### Aluminium-doped crystals that contain oxygen: gap between filled and empty levels and maximum atomic spin moment

We use VASP to calculate, with PBEsol, the gap between filled and empty levels and maximum atomic spin moment of 6 aluminium-doped crystals that contain oxygen. The table collects the results.

```
crystal     crystal structure                      defect  gap between filled and empty levels (eV)  max. spin moment of an atom (μB)
Mg3ZnSn2O8               R-3m  Al-doped, cell of 28 atoms                                     0.000                               0.1
MnH4Cl2O2                C2/m  Al-doped, cell of 36 atoms                                     0.621                               4.2
Zr2SiGeO8               P-4m2  Al-doped, cell of 24 atoms                                     0.000                               0.1
SiGeSn2O8                  C2  Al-doped, cell of 24 atoms                                     0.077                               0.2
TiO2                   P6_222  Al-doped, cell of 27 atoms                                     0.000                               0.1
Na2GeO3                Cmc2_1  Al-doped, cell of 36 atoms                                     0.066                               0.3
```

Crystals with a larger gap between filled and empty levels mostly have a larger maximum atomic spin moment as well. Compare Al-doped SiGeSn2O8 and Al-doped Na2GeO3. The gap between filled and empty levels of Al-doped SiGeSn2O8 is larger, 0.077 eV against 0.066 eV, but its maximum atomic spin moment is smaller: 0.2 μB against 0.3 μB.